The table lists the mean nearest-neighbour distances of 9 crystals of four elements, calculated with PBE+U in Quantum ESPRESSO. No calculation is involved in the mean atomic mass, which is determined by the formula.

```
crystal    structure  mean atomic mass (u)  mean nearest-neighbour distance (Å)
Ba2ZrTiO6       P4mm                    51                                2.169
YInCu2O4        C2/m                    49                                1.961
BaTi2PbO6       I4mm                    54                                2.035
SrTi2PbO6       I4mm                    49                                2.050
ZrTiPb2O6       P4mm                    65                                2.073
HfTiPb2O6        R3m                    74                                2.085
ZrTiPb2O6       Pmm2                    65                                2.046
Sr2ZrTiO6       I4/m                    41                                2.125
CaTi2PbO6       I4mm                    44                                1.983
```

Ba2ZrTiO6 shows the largest mean nearest-neighbour distance, 2.169 Å, while YInCu2O4 shows the smallest mean nearest-neighbour distance, 1.961 Å. No consistent relation between the mean nearest-neighbour distance and the mean atomic mass is apparent here.